## Crystals that contain phosphorus: Debye temperature, longitudinal speed of sound, estimated Vickers hardness and Poisson's ratio

The table below lists the Debye temperature, longitudinal speed of sound, estimated Vickers hardness and Poisson's ratio of 10 crystals that contain phosphorus, calculated with PBE+D3(BJ) in GPAW.

```
crystal            elastic Debye temperature (K)  longitudinal speed of sound (km/s)  estimated Vickers hardness (GPa)  Poisson's ratio
InP (zinc blende)                            292                               4.782                              4.80            0.294
Ga3As2P (P3m1)                               355                               5.253                              6.68            0.253
Al3AsP2 (I-4m2)                              474                               7.070                              6.74            0.273
GaP (zinc blende)                            425                               6.151                              7.59            0.256
In3AsP2 (I-4m2)                              271                               4.497                              4.49            0.294
GaB3P4 (P-43m)                               778                               9.108                             16.68            0.186
Ga4AsP3 (P-43m)                              396                               5.777                              7.24            0.255
Ga4As3P (P-43m)                              348                               5.160                              6.56            0.253
Al2GaAs2P (I-4m2)                            395                               5.927                              6.47            0.266
Al3As2P (P3m1)                               424                               6.385                              6.40            0.270
```

On the whole, the estimated Vickers hardness tended to be lower where the Poisson's ratio was higher. The trend did not hold for GaP and Ga3As2P: GaP had the higher Poisson's ratio (0.256, against 0.253 for Ga3As2P), but its estimated Vickers hardness, 7.59 GPa, was higher than that of Ga3As2P, 6.68 GPa.